This table lists the density and effective hole mass of 16 crystals that contain boron, as calculated with PBEsol in VASP.

```
crystal	density (g/cm³)	hole mass (mₑ)
B3Sb2As (I-4m2)	5.9	0.213
Al4BSbAs4 (Imm2)	4.1	0.217
B5As4P (R3m)	4.8	0.242
B4PN3 (Pm)	3.3	0.290
B4P3N (P6_3mc)	3.1	0.330
Ga2B2PN3 (P3m1)	4.8	0.400
AlB4P4N (R3m)	3.0	0.415
Na2AlBSe4 (I-4)	3.7	0.470
Ga2BN3 (R3)	5.7	0.618
YAlB2N4 (R3m)	4.2	0.722
Sc2B3N5 (R3m)	3.6	0.755
YAlB2N4 (P3m1)	4.2	0.775
Al2Ga3BN6 (Cm)	4.9	0.776
LuBO3 (R-3c)	6.9	1.264
LaSc3B4O12 (R32)	3.8	1.577
Ca3BBr3N2 (R32)	3.0	2.663
```

No clear relation between density and effective hole mass can be seen in this table. Of the crystals in the table, 3 contain gallium. Their mean density is 5.1 g/cm³, while the remaining ones average 4.1 g/cm³. Some of these crystals exist only on paper, and calculations like these cannot show whether all of them can be made.